## Table of density of states near the Fermi level and Fermi velocity for crystals that contain carbon

Listed here are the density of states near the Fermi level and Fermi velocity of 6 crystals that contain carbon. Each value was computed with revPBE in SIESTA. All calculations start from structures relaxed with r2SCAN.

```
crystal  structure  DOS within 0.2 eV of the Fermi level (states/eV per atom)  mean Fermi velocity (×10⁵ m/s)
NbSiC2       P-4m2                                                       0.67                            3.33
MoSiC2       P-4m2                                                       0.70                            3.68
WSiC2        P-4m2                                                       0.69                            3.96
TaSiC2       P-4m2                                                       0.51                            4.03
TaC2        P6/mmm                                                       0.45                            7.62
TaNbCN      P4/mmm                                                       0.40                            8.39
```

MoSiC2 has the highest density of states near the Fermi level in the table, 0.70 states/eV per atom. TaNbCN has the lowest density of states near the Fermi level, 0.40 states/eV per atom. Crystals with a higher Fermi velocity mostly have a lower density of states near the Fermi level. An exception is MoSiC2. It has a higher Fermi velocity than NbSiC2 (3.68 ×10⁵ m/s and 3.33 ×10⁵ m/s), yet a higher density of states near the Fermi level (0.70 states/eV per atom and 0.67 states/eV per atom). The 3 crystals that contain tantalum have a mean density of states near the Fermi level of 0.45 states/eV per atom. The rest average 0.69 states/eV per atom.